Sheets that contain bromine compared by electron affinity, ionisation energy and minimum direct gap

For 9 sheets that contain bromine, the table gives the electron affinity, ionisation energy and minimum direct gap as calculated with HSE06@PBE in GPAW. The structures come from an earlier relaxation with r2SCAN.

| crystal | electron affinity (eV) | ionisation energy (eV) | minimum direct gap (eV) |
|---|---|---|---|
| ZrBr2 | 3.34 | 4.477 | 1.163 |
| NbS2Br2 | 3.42 | 5.978 | 2.565 |
| InBr3 | 4.00 | 8.156 | 4.159 |
| HgBr2 | 4.53 | 7.807 | 3.280 |
| BiBrO | 4.58 | 7.931 | 3.968 |
| HgGeBr6 | 5.13 | 7.616 | 2.490 |
| ZnGeBr6 | 5.14 | 7.773 | 2.630 |
| CdGeBr6 | 5.16 | 7.778 | 2.631 |
| MgGeBr6 | 5.20 | 7.937 | 2.765 |

On the whole, the crystals with the larger minimum direct gap also have the higher ionisation energy. NbS2Br2 and HgGeBr6 break the tendency. The minimum direct gap is larger for NbS2Br2 (2.565 eV, against 2.490 eV), while the ionisation energy is lower for NbS2Br2 (5.978 eV, against 7.616 eV). The minimum direct gap ranges from 1.163 eV for ZrBr2 to 4.159 eV for InBr3.